**Crystals of space group R3m: minimum optical phonon frequency and elastic constant C11**

Using LAMMPS with Stillinger-Weber, we computed the minimum optical phonon frequency and elastic constant C11 of 15 crystals of space group R3m. The results are listed in the table.

| crystal | min. optical phonon at Γ (cm⁻¹) | C11 (GPa) |
|---|---|---|
| CdHg4Te5 | 22 | 65 |
| Zn4CdS5 | 47 | 122 |
| Cd4HgS5 | 44 | 116 |
| Cd4HgSe4S | 37 | 98 |
| Zn2Cd5Se6S | 29 | 109 |
| Zn4TeSe3 | 49 | 141 |
| ZnCdSe2 | 74 | 113 |
| Hg4Te2SeS | 28 | 71 |
| Zn2Cd3Te5 | 29 | 82 |
| Zn3HgTe3Se | 34 | 78 |
| Cd2SeS | 85 | 108 |
| Zn2Hg3Se2S3 | 34 | 111 |
| Zn5TeS4 | 45 | 186 |
| Zn6CdTe4Se3 | 25 | 109 |
| Hg5Te3Se2 | 22 | 69 |

Crystals with a higher minimum optical phonon frequency tended to have a higher elastic constant C11 as well. Cd2SeS and Cd4HgS5 went against this. With 85 cm⁻¹, Cd2SeS had a higher minimum optical phonon frequency than Cd4HgS5, which had 44 cm⁻¹. Even so, the elastic constant C11 of Cd2SeS, 108 GPa, was lower than that of Cd4HgS5, 116 GPa. The mean minimum optical phonon frequency was 32 cm⁻¹ for the 8 crystals that contain tellurium and 50 cm⁻¹ for the remaining ones.

Whether each of these crystals can be made was not shown by these calculations, and a few of them exist only on paper.